# Refractive index, birefringence, volume per atom and minimum direct gap across crystals that contain zirconium

We calculated the refractive index, birefringence, volume per atom and minimum direct gap of 12 crystals that contain zirconium with PBE, using VASP, and collected the results in the table below.

```
crystal    structure  long-wavelength refractive index  birefringence, extraordinary less ordinary index  volume per atom (Å³)  minimum direct gap (eV)
Zr3Si3N8          R3                             2.659                                           -0.0727                  12.0                      2.4
ZrTiO4         I-4m2                             2.365                                           -0.1540                  13.1                      2.5
PbZrO3          P4mm                             2.453                                           -0.0737                  15.0                      2.7
Sr2ZrSnO6     P4/mbm                             2.110                                            0.0326                  14.0                      2.7
Ba2ZrO4       I4/mmm                             2.118                                            0.0283                  17.4                      3.2
ZrSiO4         I-4m2                             2.026                                            0.0614                  11.7                      3.5
BaSrZr2O6      I-42m                             2.179                                            0.0243                  14.7                      3.5
CsRbZrCl6      F-43m                             1.666                                            0.0000                  33.1                      3.7
Ba2ZrSnO6      Fm-3m                             2.152                                            0.0000                  14.9                      3.7
ZrHfO4         P-4m2                             2.293                                           -0.1388                  11.4                      4.3
ZrSiO4         F-43m                             1.520                                            0.0000                  23.8                      4.9
Li2ZrF6        P-31m                             1.524                                            0.0118                  11.5                      6.8
```

The highest refractive index belongs to Zr3Si3N8 (2.659), the lowest refractive index to ZrSiO4 (F-43m) (1.520). On the whole, the refractive index drops as the minimum direct gap rises, though not in every case. The tendency does not hold for ZrHfO4 and Sr2ZrSnO6. With 4.3 eV, ZrHfO4 has a larger minimum direct gap than Sr2ZrSnO6 (2.7 eV), while its refractive index, 2.293, is higher than that of Sr2ZrSnO6 (2.110).

As a rule, PBE overestimates volumes slightly and so underestimates densities slightly.